### A table of longitudinal speed of sound and Young's modulus for crystals with the zinc-blende structure

The table lists the longitudinal speed of sound and Young's modulus of 9 crystals with the zinc-blende structure, calculated with r2SCAN+rVV10 in VASP.

| crystal | longitudinal speed of sound (km/s) | Young's modulus (GPa) |
|---|---|---|
| SiC | 12.45 | 472.21 |
| SiGe | 6.63 | 153.57 |
| InN | 5.57 | 141.85 |
| InP | 4.94 | 87.64 |
| AlSb | 4.87 | 80.95 |
| GaSb | 4.15 | 78.96 |
| InAs | 4.17 | 72.84 |
| InSb | 3.66 | 57.82 |
| InBi | 2.89 | 41.14 |

The Young's modulus and the longitudinal speed of sound tend to rise together: a higher Young's modulus usually goes with a higher longitudinal speed of sound. An exception is GaSb, whose Young's modulus of 78.96 GPa is higher than that of InAs (72.84 GPa), while its longitudinal speed of sound, 4.15 km/s, is lower than that of InAs, 4.17 km/s. Among these crystals, the Young's modulus is highest for SiC (472.21 GPa) and lowest for InBi (41.14 GPa). For the 5 crystals that contain indium, the mean Young's modulus comes to 80.26 GPa. The remaining crystals have a mean of 196.42 GPa.